For 8 crystals of space group P2/c, the maximum zone-centre phonon frequency without LO shift, bulk modulus and formation energy were calculated with MACE-MPA-0. The program used was MACE. The table below shows the results.

```
crystal  max. phonon at Γ, no LO shift (cm⁻¹)  bulk modulus (GPa)  formation energy (eV/atom)
ZrHfSi4                                   291                 133                       -0.50
YNbO4                                     756                 143                       -3.27
TiAl4Mo                                   310                 149                       -0.31
ZrGeO4                                    777                 158                       -2.56
TiVSi4                                    412                 162                       -0.51
HfGeO4                                    741                 165                       -2.68
HfTaSi4                                   340                 184                       -0.45
TaGaO4                                    796                 185                       -2.60
```

Of all crystals in the table, TaGaO4 has the highest maximum zone-centre phonon frequency without LO shift and ZrHfSi4 the lowest. When the crystals are compared by maximum zone-centre phonon frequency without LO shift, those with a higher maximum zone-centre phonon frequency without LO shift mostly have a lower formation energy. Compare ZrGeO4 and HfGeO4. ZrGeO4 has the higher maximum zone-centre phonon frequency without LO shift, 777 cm⁻¹ against 741 cm⁻¹. Its formation energy, however, is higher: -2.56 eV/atom against -2.68 eV/atom. The mean maximum zone-centre phonon frequency without LO shift is 768 cm⁻¹ for the 4 crystals that contain oxygen and 338 cm⁻¹ for the crystals that do not.